Here are the calculated minimum direct gaps for 9 crystals of four elements, obtained with PBEsol in GPAW 26.7.0. The mean atomic masses are taken from the formulas and were not calculated.

| crystal | structure | mean atomic mass (u) | minimum direct gap (eV) |
|---|---|---|---|
| Sr2TiSnO6 | Fm-3m | 43.8 | 3.20 |
| Hf2SiPbO8 | P3m1 | 60.0 | 1.29 |
| CsZnPS4 | I-4 | 51.1 | 2.63 |
| SiGePbN4 | I2_12_12_1 | 52.0 | 0.64 |
| CsGeI2Br | Pmm2 | 107.8 | 0.52 |
| ZrTiSi2O8 | Pm | 26.9 | 4.28 |
| SrCe2PbO6 | R3 | 67.1 | 1.96 |
| Na2SbNO6 | R32 | 27.8 | 2.05 |
| NaLaZr2O6 | Amm2 | 44.0 | 3.63 |

As a tendency, a larger minimum direct gap goes with a lower mean atomic mass. Not every pair follows the tendency. SrCe2PbO6 has a larger minimum direct gap than SiGePbN4 (1.96 eV against 0.64 eV), yet its mean atomic mass of 67.1 u is higher than the 52.0 u of SiGePbN4. Of the crystals, 6 contain oxygen. Their mean minimum direct gap is 2.73 eV, that of the others 1.26 eV. The minimum direct gap ranges from 0.52 eV for CsGeI2Br to 4.28 eV for ZrTiSi2O8.